# Crystals that contain oxygen, effective electron mass and band gap

Here are calculated effective electron mass and band gap for 16 crystals that contain oxygen. The calculations were done with WC in SIESTA 5.4.2. I used structures that had already been relaxed with PBE. The mean atomic mass needs no calculation and follows directly from each formula.

```
crystal,structure,electron mass (mₑ),band gap (eV),mean atomic mass (u)
AlIn3O6,R3,0.18,1.428,47
AlInO3,R3c,0.27,2.202,38
Mg2HfTiO6,Fm-3m,0.28,1.194,37
Mg2As2O7,C2/m,0.39,2.869,28
Mg6ZnO7,R-3m,0.39,3.346,23
Li2MgNb2O7,I4/mmm,0.42,1.369,28
La2YAl3O9,P-3m1,0.51,3.137,39
Ba2Sb2O5,P2_1/c,0.54,1.736,66
Sr2ZrTiO6,P4/mmm,0.59,2.239,41
ZnPt3SO5,Pm,0.59,0.297,76
BaSrTi2O6,P4mm,0.60,1.740,42
Sr3MgNb2O9,P-3m1,0.66,2.657,41
Ba2Bi2O5,P2_1/c,0.67,2.018,86
HfWO5,Pmn2_1,0.80,1.044,63
Ba2As2O5,P2_1/c,1.01,3.059,56
HfO2,P2_1/c,1.43,3.837,70
```

Of all entries, HfO2 has the largest effective electron mass, at 1.43 mₑ, and AlIn3O6 has the smallest, at 0.18 mₑ. Crystals with a higher mean atomic mass mostly have a larger effective electron mass as well, though not in every case. One case against the trend: for AlIn3O6 the mean atomic mass is 47 u and the effective electron mass is 0.18 mₑ, for Li2MgNb2O7 the mean atomic mass is 28 u and the effective electron mass is 0.42 mₑ. The higher mean atomic mass here comes with the smaller effective electron mass. In the series Ba2As2O5 1.01 mₑ, Ba2Sb2O5 0.54 mₑ, Ba2Bi2O5 0.67 mₑ, only one element changes, moving down its group, but the effective electron mass neither rises nor falls all the way.